The table lists electron affinity, band gap and ionisation energy for 12 films that contain germanium. All values were calculated with PBEsol in VASP.

| crystal | crystal structure | film | electron affinity (eV) | band gap (eV) | ionisation energy (eV) |
|---|---|---|---|---|---|
| SiGeSn(100) | Ima2 | 6.2 Å, H-capped | 3.46 | 1.1 | 4.61 |
| ZnGeAsP(11-20) | R3m | 3.9 Å | 4.36 | 1.1 | 5.47 |
| Si3Ge(11-20) | R3m | 7.8 Å, H-capped | 3.55 | 1.1 | 4.63 |
| Zn2GeSnAs4(100) | I-4 | 11.5 Å | 4.56 | 0.5 | 5.01 |
| Cd2Ge2As3P(110) | – | 8 Å, P at the surface | 4.49 | 0.6 | 5.13 |
| GeSe(11-20) | R3m | 15.7 Å | 4.29 | 0.5 | 4.76 |
| CdGeP2(11-20) | R3m | 8.0 Å | 4.69 | 0.4 | 5.12 |
| GeSn2C(11-20) | R3m | 3.9 Å | 4.09 | 0.5 | 4.60 |
| SiGeO4(010) | Pc | 10.2 Å | 4.43 | 3.6 | 7.99 |
| SiGe(110) | zinc blende | 17.6 Å, H-capped | 3.64 | 0.7 | 4.38 |
| Mg6SiGe2(001) | Immm | 13.5 Å | 3.59 | 0.3 | 3.92 |
| Ge2Sb2Te5(100) | P-1 | 10.2 Å | 4.33 | 0.2 | 4.51 |

The largest electron affinity belongs to CdGeP2(11-20) (4.69 eV), and the smallest electron affinity to SiGeSn(100) (3.46 eV). Sort the rows by electron affinity, and the ionisation energy mostly rises along with it. Exceptions exist. Take Zn2GeSnAs4(100): its electron affinity, 4.56 eV, is larger than that of ZnGeAsP(11-20), 4.36 eV. Yet its ionisation energy, 5.01 eV, is lower than that of ZnGeAsP(11-20), 5.47 eV. A further exception: CdGeP2(11-20) has a larger electron affinity than SiGeO4(010) (4.69 eV vs. 4.43 eV), but its ionisation energy is lower (5.12 eV vs. 7.99 eV). The mean electron affinity is 3.73 eV for the 5 crystals that contain silicon, and 4.40 eV for the rest.